I ran PBEsol calculations in VASP for 20 crystals of space group C2/m, and the table gives the resulting formation energies. The mean atomic mass was derived from the formula rather than from the runs.

| crystal | formation energy (eV/atom) | mean atomic mass (u) |
|---|---|---|
| La2TeSO2 | −2.580 | 78 |
| Ta2V2CN3 | −1.074 | 65 |
| Ru3PbO8 | −1.072 | 53 |
| BaEuNi4P4 | −0.862 | 65 |
| TiTa5C6 | −0.739 | 85 |
| BaFe2P2Cl2 | −0.665 | 55 |
| TiMo2SnSe8 | −0.557 | 83 |
| VMoSn2S8 | −0.530 | 53 |
| K4AgAuAs2 | −0.431 | 76 |
| CoNi2B3 | −0.358 | 35 |
| Ge5Sn2Se7 | −0.285 | 82 |
| InCuSe2 | −0.279 | 84 |
| Na6ZnGe2 | −0.086 | 39 |
| AgAu5 | −0.026 | 182 |
| CuAu7 | −0.003 | 180 |
| Al6Ga | 0.003 | 33 |
| ZnCd2C3N6 | 0.020 | 34 |
| InCu2 | 0.051 | 81 |
| Co4Pd | 0.068 | 68 |
| Co2Ru | 0.118 | 73 |

The lowest formation energy belonged to La2TeSO2 (−2.580 eV/atom) and the highest formation energy to Co2Ru (0.118 eV/atom). There was no clear trend between the mean atomic mass and the formation energy in this set.